Below are 16 point defects in crystals that contain strontium with their defect formation energy and outward shift of the neighbours. The values come from PET-OMat-S calculations in UPET 0.3.1.

| crystal | crystal structure | defect | defect formation energy (eV) | mean outward shift of neighbours (Å) |
|---|---|---|---|---|
| SrIr2 | cubic Laves | Ir vacancy, cell of 23 atoms | 0.5 | 0.117 |
| SrAlGe | P-6m2 | Al-on-Ge antisite, cell of 24 atoms | 0.6 | 0.008 |
| Sr3CaSi8 | R32 | Si vacancy (site 1 of 2), cell of 23 atoms | 0.8 | -0.087 |
| SrAl4 | I4/mmm | Al vacancy (5-fold site), cell of 44 atoms | 1.0 | -0.161 |
| SrSi2 | Pnma | Si vacancy (site 2 of 3), cell of 23 atoms | 1.1 | 0.046 |
| SrAl2 | cubic Laves | Sr vacancy, cell of 23 atoms | 1.3 | -0.017 |
| SrCd2SbP | P3m1 | P vacancy, cell of 29 atoms | 1.7 | -0.134 |
| SrAl2Si2 | P-3m1 | Sr vacancy, cell of 29 atoms | 3.1 | -0.014 |
| SrZrN2 | R-3m | Sr vacancy, cell of 51 atoms | 3.4 | 0.117 |
| SrCaTi2O6 | I-42m | Ti-on-Sr antisite, cell of 40 atoms | 3.4 | -0.084 |
| SrZrPd2Sb2 | R3m | Zr-on-Sb antisite (3-fold site), cell of 24 atoms | 3.5 | -0.201 |
| SrZn2P2 | P-3m1 | Sr vacancy, cell of 29 atoms | 4.0 | 0.029 |
| Sr2TaAlO6 | Fm-3m | Al-on-Ta antisite, cell of 40 atoms | 4.5 | -0.041 |
| SrSe | rock salt | Se vacancy, cell of 31 atoms | 4.6 | 0.010 |
| SrCaCu2O4 | I4/mmm | Sr vacancy, cell of 31 atoms | 6.9 | 0.070 |
| SrBi2O6 | P-31m | Bi vacancy, cell of 26 atoms | 8.2 | 0.012 |

- The defect formation energy ranges from 0.5 eV for the Ir vacancy in SrIr2 to 8.2 eV for the Bi vacancy in SrBi2O6.
- In this table the outward shift of the neighbours and the defect formation energy show no clear relation.
- Splitting the table, the 4 crystals that contain oxygen average 5.8 eV in defect formation energy, while the others average 2.1 eV.